Calculated density of states near the Fermi level and defect formation energy of point defects in crystals that contain germanium

The table collects the calculated density of states near the Fermi level and defect formation energy of 11 point defects in crystals that contain germanium, obtained with PBEsol as implemented in VASP.

\begin{tabular}{lrrrr}
\hline
crystal & crystal structure & defect & DOS within 0.4 eV of the Fermi level (states/eV per atom) & defect formation energy (eV) \\
\hline
Cs2HgGeCl6 & Amm2 & Cs interstitial, cell of 31 atoms & 0.054 & -0.91 \\
MnAlGe & P4/nmm & Al-on-Ge antisite, cell of 24 atoms & 0.521 & 0.23 \\
NbWSi3Ge & Pm & Ge-on-Si antisite (next to 4 Ge, 3 Nb, 1 Si and 2 W), cell of 24 atoms & 0.267 & 0.49 \\
GeSnSb4Te8 & P-1 & Sb vacancy (site 1 of 2), cell of 27 atoms & 0.462 & 0.61 \\
Ti3NbSi3Ge & Pm & Si-on-Ti antisite (site 3 of 3), cell of 32 atoms & 0.553 & 1.30 \\
Si2GeC & Pm & Ge vacancy (site 1 of 2), cell of 31 atoms & 0.184 & 1.38 \\
CaGaGe & P6\_3/mmc & Ge vacancy, cell of 35 atoms & 0.273 & 1.62 \\
PdPtSiGe & Pmn2\_1 & N interstitial, cell of 33 atoms & 0.257 & 1.90 \\
Ge5Sn3 & P-43m & Sn vacancy, cell of 31 atoms & 0.286 & 2.39 \\
NbMoGe4 & Pmc2\_1 & Nb interstitial, cell of 25 atoms & 0.282 & 3.65 \\
TiSiGe & F222 & Ti vacancy (next to 6 Ge and 4 Si), cell of 35 atoms & 0.430 & 3.74 \\
\hline
\end{tabular}

The defect formation energy is highest for the Ti vacancy in TiSiGe (3.74 eV) and lowest for the Cs interstitial in Cs2HgGeCl6 (−0.91 eV). Within this set, the density of states near the Fermi level cannot be inferred from the defect formation energy, as no clear trend connects the two.

The energies reported are those of neutral defects, for which atoms are exchanged with the pure elements.